### Minimum optical phonon frequency, elastic constant C13 and elastic constant C44 across crystals of space group P3m1

Below are 11 crystals of space group P3m1 with their minimum optical phonon frequency, elastic constant C13 and elastic constant C44, each calculated with PET-MAD-S 1.6 using UPET.

| crystal | min. optical phonon at Γ (cm⁻¹) | C13 (GPa) | C44 (GPa) |
|---|---|---|---|
| Ga3SbAs2 | 50.7 | 27.63 | 33.11 |
| AlAuSe2 | 34.9 | -3.52 | 0.03 |
| GeSnPb4 | 19.7 | 24.39 | 12.56 |
| AlInBiAs | 39.0 | 24.75 | 17.84 |
| Nb2Mo2P3C | 110.0 | 129.15 | 168.74 |
| ZnCdTe2 | 32.4 | 27.37 | 10.07 |
| CuAuPdSn2 | 32.3 | 63.78 | 15.20 |
| Zn2Cd2SeS3 | 35.4 | 42.13 | 18.74 |
| AlGa2In3Sb6 | 25.8 | 22.98 | 20.91 |
| AlWC2 | 220.8 | 160.98 | 87.56 |
| Zn4TeSe2S | 42.9 | 33.82 | 24.85 |

Where the elastic constant C44 is higher, the minimum optical phonon frequency is mostly higher as well. AlGa2In3Sb6 runs against this: its elastic constant C44 is higher than that of AlAuSe2 (20.91 GPa against 0.03 GPa), but its minimum optical phonon frequency is lower (25.8 cm⁻¹ against 34.9 cm⁻¹).